## Young's modulus, elastic constant C13 and volume per atom across crystals of space group R-3m

MACE-MPA-0 calculations in MACE gave the Young's modulus, elastic constant C13 and volume per atom listed here for 11 crystals of space group R-3m.

| crystal | Young's modulus (GPa) | C13 (GPa) | volume per atom (Å³) |
|---|---|---|---|
| Mg2ZnCdO4 | 177 | 89 | 10.72 |
| Zr2Ta3C5 | 512 | 205 | 11.88 |
| Zr4NbN5 | 300 | 201 | 11.98 |
| InFe2Co4Si | 211 | 123 | 12.19 |
| Hf8B3NO4 | 215 | 96 | 12.70 |
| ScMnIn2Ni4 | 104 | 70 | 14.78 |
| Li4AlAgAu2 | 43 | 20 | 15.16 |
| In4AuPt | 61 | 47 | 23.69 |
| Eu2TeO | 59 | 39 | 24.00 |
| Y4CdAgHg2 | 70 | 36 | 25.58 |
| CdPbTe2 | 43 | 31 | 31.88 |

At 205 GPa, the elastic constant C13 of Zr2Ta3C5 is the highest in the table. At 20 GPa, that of Li4AlAgAu2 is the lowest. Where the elastic constant C13 is higher, the Young's modulus is usually higher too.

One exception is InFe2Co4Si compared with Hf8B3NO4: a higher elastic constant C13 (123 GPa against 96 GPa), but a lower Young's modulus (211 GPa against 215 GPa). Zr2Ta3C5 and Zr4NbN5 have nearly the same elastic constant C13 (205 GPa and 201 GPa) but clearly different Young's modulus: 512 GPa against 300 GPa.